## Table of density, density of states near the Fermi level and minimum optical phonon frequency for crystals that contain gold

The table lists the density, density of states near the Fermi level and minimum optical phonon frequency of 7 crystals that contain gold. All values were calculated with r2SCAN in the unnamed plane-wave code.

| crystal | structure | density (g/cm³) | DOS within 0.2 eV of the Fermi level (states/eV per atom) | min. optical phonon at Γ (cm⁻¹) |
|---|---|---|---|---|
| Au2Pt | Immm | 19.520 | 0.370 | 78.83 |
| InAg2Au | P4/mmm | 11.900 | 0.273 | 67.81 |
| AgAu2Pd | F-43m | 14.978 | 0.270 | 99.90 |
| CuAu3Sn4 | P-3m1 | 10.748 | 0.325 | 40.00 |
| InAu2Sb | P-6m2 | 11.441 | 0.324 | 51.86 |
| InAuSn | I4/mmm | 10.234 | 0.425 | −29.95 |
| CuAuPd2 | P3m1 | 13.220 | 0.676 | 53.20 |

In most pairs of crystals, the one with the higher minimum optical phonon frequency also has the higher density. InAg2Au and CuAuPd2 break the tendency. With 67.81 cm⁻¹, the minimum optical phonon frequency of InAg2Au is higher than the 53.20 cm⁻¹ of CuAuPd2. Its density, 11.900 g/cm³, is lower than the 13.220 g/cm³ of CuAuPd2. The density ranges from 10.234 g/cm³ for InAuSn to 19.520 g/cm³ for Au2Pt. The crystals that contain indium number 3. They have a mean density of 11.192 g/cm³. For the rest it is 14.617 g/cm³.

A negative entry in the phonon table marks an imaginary frequency. Such a mode means the structure is unstable in this form.